Using VASP 6.6.1 at the PBE+U level, we obtained the mean nearest-neighbour distance, effective electron mass and band gap of 7 crystals that contain tin, as listed below. Unlike the other columns, the mean atomic mass is obtained from the formula rather than from the calculations.

```
crystal,mean nearest-neighbour distance (Å),mean atomic mass (u),electron mass (mₑ),band gap (eV)
GeSnO4 (F-43m),1.785,42.6,0.3,1.7
TiSi2SnO8 (Pm),1.863,29.2,0.9,1.8
Zn2SiSnO6 (R3),1.886,37.4,0.3,2.5
Sr2TiSnO6 (Fm-3m),2.167,43.8,0.5,3.0
ZrTiSn2O6 (Fm-3m),2.174,47.3,0.3,1.8
BaSrTiSnO6 (F-43m),2.189,48.8,0.5,2.7
HfSnO3 (cubic perovskite),2.240,69.0,0.3,1.8
```

Crystals with a larger mean nearest-neighbour distance tend to have a higher mean atomic mass as well. One departure from this trend involves TiSi2SnO8 and GeSnO4: although the mean nearest-neighbour distance of TiSi2SnO8 is larger (1.863 Å versus 1.785 Å), its mean atomic mass, 29.2 u, is lower than that of GeSnO4, 42.6 u. HfSnO3 shows the largest mean nearest-neighbour distance in the set, 2.240 Å, and GeSnO4 the smallest, 1.785 Å.